### Outward shift of the neighbours and maximum shift of a host atom of niobium vacancies

For 7 niobium vacancies, the table gives the outward shift of the neighbours and maximum shift of a host atom as calculated with PBE in Quantum ESPRESSO.

| crystal | crystal structure | defect | mean outward shift of neighbours (Å) | max. shift of a host atom (Å) |
|---|---|---|---|---|
| NbAlRu2 | Heusler | Nb vacancy, cell of 31 atoms | 0.00 | 0.04 |
| NbCr2 | cubic Laves | Nb vacancy, cell of 23 atoms | −0.04 | 0.08 |
| Ti3NbSi4 | Pmmm | Nb vacancy, cell of 31 atoms | −0.07 | 0.10 |
| Ti2NbN3 | Immm | Nb vacancy, cell of 29 atoms | 0.02 | 0.15 |
| Nb3Si | Pm-3n | Nb vacancy, cell of 31 atoms | 0.00 | 0.23 |
| HfNbO4 | P-4m2 | Nb vacancy, cell of 23 atoms | 0.42 | 0.43 |
| NbO2 | I4_1/a | Nb vacancy, cell of 23 atoms | 0.16 | 0.44 |

At the top of the range of outward shift of the neighbours is the Nb vacancy in HfNbO4 with 0.42 Å. At the bottom is the Nb vacancy in Ti3NbSi4 with −0.07 Å. On the whole, the outward shift of the neighbours is larger where the maximum shift of a host atom is larger. The Nb vacancy in Ti3NbSi4 goes against this tendency. Its maximum shift of a host atom is larger than that of the Nb vacancy in NbAlRu2 (0.10 Å against 0.04 Å), yet its outward shift of the neighbours, −0.07 Å, is smaller than the 0.00 Å of the Nb vacancy in NbAlRu2.